# Results for crystals of space group P3m1, density and minimum optical phonon frequency

The table lists density and minimum optical phonon frequency for 14 crystals of space group P3m1, all calculated with SevenNet-0 in SevenNet.

| crystal | density (g/cm³) | min. optical phonon at Γ (cm⁻¹) |
|---|---|---|
| AgPt2Ru | 15.8 | 25.6 |
| NiCuRh | 9.9 | 92.5 |
| TaVN2 | 9.4 | 34.0 |
| ZrHfVN3 | 9.3 | 43.6 |
| FeCoNi | 9.0 | 78.0 |
| ZrHfGeO6 | 7.6 | -153.8 |
| Zr3HfAlInN2 | 7.6 | 45.4 |
| ScIn3N4 | 5.9 | 61.5 |
| Ti2Cr2SiC3 | 5.2 | 19.7 |
| MgCd3Te2Se2 | 5.0 | 24.4 |
| Al2In4Sb5P | 4.9 | 21.3 |
| YScN2 | 4.3 | 196.4 |
| MnCdS2 | 4.0 | 54.2 |
| Al2SbAs | 3.9 | 66.8 |

AgPt2Ru has the highest density of the set, 15.8 g/cm³, while the lowest density is that of Al2SbAs, 3.9 g/cm³. Plotted against each other, density and minimum optical phonon frequency scatter without a clear trend in this set.

Imaginary frequencies are written as negative numbers in the phonon table. Any one of them shows that the structure is unstable in this form.